We calculate the densities of states near the Fermi level of 8 crystals that contain calcium with r2SCAN+rVV10, using VASP, and collect the results in the table below. We first relax all structures with PBEsol and then run the calculations on them. The mean atomic mass does not come from the calculations. It follows from the formula.

\begin{tabular}{lrrr}
\hline
crystal & structure & DOS within 0.2 eV of the Fermi level (states/eV per atom) & mean atomic mass (u) \\
\hline
CaTl3 & Cu3Au type & 0.51 & 163 \\
CaBi2 & Cmcm & 0.37 & 153 \\
CaIrSi3 & I4mm & 0.36 & 63 \\
CaPd2P2 & I4/mmm & 0.34 & 63 \\
CaNi5 & P6/mmm & 0.89 & 56 \\
SrCaCd2O4 & P4/mmm & 0.07 & 52 \\
Ca2N & R-3m & 0.27 & 31 \\
CaAl2Si2 & P-3m1 & 0.10 & 30 \\
\hline
\end{tabular}

In most cases a higher mean atomic mass comes with a higher density of states near the Fermi level. A comparison of CaBi2 and CaNi5 runs against this tendency. CaBi2 has the higher mean atomic mass of the two (153 u against 56 u), while its density of states near the Fermi level (0.37 states/eV per atom) is lower than that of CaNi5 (0.89 states/eV per atom). The density of states near the Fermi level spans from 0.07 states/eV per atom for SrCaCd2O4 to 0.89 states/eV per atom for CaNi5.